For 9 crystals of space group C2/c that contain oxygen, band gap on the k-point mesh and volume per atom were calculated with PBE+U, using VASP. The table gives the results. Zero stands for any gap under 0.1 eV. The formula alone gives the mean atomic mass. It is not an output of the calculations.

```
crystal     mean atomic mass (u)  gap on the k-point mesh (eV)  volume per atom (Å³)
KNiSi2O6                      25                          0.00                 11.99
CaMnSiO5                      25                          0.77                 11.33
LiV2AgO6                      31                          1.91                 14.73
NiCu2As2O7                    37                          0.11                 14.39
VTeO4F                        37                          1.15                 15.17
SrNiGe2O6                     39                          2.90                 12.87
Rb2ZnFe2O4                    46                          0.83                 16.67
Ta2Mn2FeO8                    50                          3.01                 12.14
BaSrNiO3                      55                          2.82                 16.46
```

As a rule, where the band gap on the k-point mesh is larger, the mean atomic mass is higher too. LiV2AgO6 and Rb2ZnFe2O4 go against this. LiV2AgO6 has the larger band gap on the k-point mesh (1.91 eV against 0.83 eV), yet its mean atomic mass is lower: 31 u against 46 u. Of all entries, Ta2Mn2FeO8 shows the largest band gap on the k-point mesh (3.01 eV) and KNiSi2O6 the smallest (0.00 eV).